Calculations with PBE in VASP 6.6.1 give the degree of spin polarisation near the Fermi level, mean nearest-neighbour distance and formation energy listed below for 8 crystals that contain cerium. The mean atomic mass is given by the formula of each crystal and does not come from the calculations.

| crystal | structure | degree of spin polarisation (%) | mean nearest-neighbour distance (Å) | formation energy (eV/atom) | mean atomic mass (u) |
|---|---|---|---|---|---|
| Ce2TeO2 | I4/mmm | 99.9 | 2.5832 | −2.8527 | 88.0 |
| Ce3GaBr3 | Pm-3m | 91.4 | 3.0131 | −1.2410 | 104.3 |
| LaCeH6 | R-3m | 99.1 | 2.3567 | −0.5207 | 35.6 |
| CeCuAgGe2 | I-4m2 | 76.5 | 2.6651 | −0.4083 | 91.4 |
| CeIn2As2 | P-3m1 | 71.2 | 2.8713 | −0.3797 | 103.9 |
| LiCe2ZnIn2 | P-6m2 | 64.5 | 2.8862 | −0.2964 | 97.0 |
| CeTi2Ga2Sb | P4mm | 44.9 | 2.7899 | −0.2847 | 82.8 |
| Ce3Al | P6_3/mmc | 32.4 | 3.0271 | −0.1593 | 111.8 |

The degree of spin polarisation near the Fermi level broadly runs against the formation energy: where the formation energy is higher, the degree of spin polarisation near the Fermi level is mostly lower. One exception concerns LaCeH6 and Ce3GaBr3. The formation energy is higher for LaCeH6 (−0.5207 eV/atom) than for Ce3GaBr3 (−1.2410 eV/atom), while the degree of spin polarisation near the Fermi level of LaCeH6, at 99.1 %, is higher than that of Ce3GaBr3, at 91.4 %. Among these crystals, the degree of spin polarisation near the Fermi level of Ce2TeO2 is the highest, at 99.9 %. That of Ce3Al is the lowest, at 32.4 %.